# Net spin moments per atom of crystals that contain iron, calculated values

I calculated the net spin moments per atom of 9 crystals that contain iron with r2SCAN in VASP 6.6.1. The results are in the table. These values rest on structures relaxed with PBEsol. The mean atomic mass in the table is not a calculated result. It follows from the formula.

```
crystal      structure  mean atomic mass (u)  net moment per atom (μB)
MnFeCo3Pt3        P4mm                   109                      1.63
Fe7W             Im-3m                    72                      1.88
Fe3Ni       Cu3Au type                    57                      2.17
ScFe2         P6_3/mmc                    52                      1.05
Fe3NiP2         Pmn2_1                    48                      0.70
Fe3S4            F-43m                    42                      0.43
LaAlFe2O6          R32                    37                      0.98
MgFe2O4       I4_1/amd                    29                      0.00
Fe2N2O7           C2/m                    23                      0.73
```

The net spin moment per atom ranges from 0.00 μB for MgFe2O4 to 2.17 μB for Fe3Ni. On the whole, the mean atomic mass is higher where the net spin moment per atom is larger. Fe3Ni and MnFeCo3Pt3 go against this. The net spin moment per atom of Fe3Ni is larger (2.17 μB against 1.63 μB), but its mean atomic mass is lower (57 u against 109 u). The 3 crystals that contain oxygen have a mean net spin moment per atom of 0.57 μB. For the others the mean is 1.31 μB.